Table of formation energy, effective electron mass and lattice parameter a for crystals of space group P3m1

Here are 9 crystals of space group P3m1 with their formation energy, effective electron mass and lattice parameter a. The values were calculated with PBE+D3(BJ), using GPAW.

| crystal | formation energy (eV/atom) | electron mass (mₑ) | a (Å) |
|---|---|---|---|
| Ga4TeSeS2 | −0.542 | 0.13 | 3.78 |
| Hf2Sn3Se5S5 | −0.890 | 0.47 | 3.72 |
| In8Se5S3 | −0.527 | 0.09 | 3.97 |
| Sn3Se5S | −0.399 | 0.28 | 3.81 |
| In4Se3S | −0.512 | 0.08 | 3.99 |
| AlGaTe2 | −0.303 | 0.30 | 4.06 |
| CuBiPCl | −0.199 | 0.28 | 3.82 |
| Ga2In2Se3S | −0.527 | 0.10 | 3.85 |
| Al3Ga5Se6S2 | −0.634 | 0.61 | 3.72 |

As a rough guide, the crystals whose lattice parameter a is larger are mostly also the ones whose formation energy is higher. An example that does not fit is In4Se3S, whose lattice parameter a of 3.99 Å is larger than the 3.82 Å of CuBiPCl, while its formation energy, at −0.512 eV/atom, is lower than the −0.199 eV/atom of CuBiPCl. The formation energy ranges from −0.890 eV/atom for Hf2Sn3Se5S5 up to −0.199 eV/atom for CuBiPCl. These calculations say nothing about whether every one of these crystals can be synthesised, and some exist only on paper.